## Values of work function and surface energy across films that contain bismuth

For this entry we calculated the work function and surface energy of 18 films that contain bismuth, using PBEsol as implemented in Quantum ESPRESSO.

```
crystal,crystal structure,film,work function (eV),surface energy (J/m²)
GaIn3Bi4(001),I-42m,4.9 Å,4.63,0.3
Bi2SO2(100),I4/mmm,5.7 Å,4.33,0.9
NiBi(10-10),NiAs type,7.1 Å,4.32,0.9
In2Bi(11-20),P6_3/mmc,5.4 Å,4.30,0.4
MnBi(11-20),NiAs type,4.2 Å,4.22,0.8
TlBiS2(11-20),R-3m,6.1 Å,4.19,0.6
LiBi2(010),Cmcm,7.6 Å,4.10,0.5
SnBi(001),Cmce,13.0 Å,4.08,0.4
BiP(11-20),R3m,8.1 Å,3.99,0.5
Ba2Bi2Se3O2(010),C2/m,6.2 Å,3.94,0.8
Zr2GaBi(010),Amm2,7.8 Å,3.92,1.6
YBi(110),rock salt,11.0 Å,3.92,1.1
Bi4Te3(11-20),R-3m,4.4 Å,3.91,0.4
PbBi(001),rock salt,12.8 Å,3.89,0.3
RhPbBi(010),Ima2,6.7 Å,3.86,0.5
Na3Bi(10-10),P6_3/mmc,14.0 Å,3.16,0.6
La2Bi(100),I4/mmm,6.9 Å,2.88,0.9
Rb5Sr2Bi3(100),I4/mmm,8.8 Å,2.32,0.3
```

The work function ranges from 2.32 eV for Rb5Sr2Bi3(100) up to 4.63 eV for GaIn3Bi4(001). As far as this table goes, the surface energy and the work function are not related in any obvious way.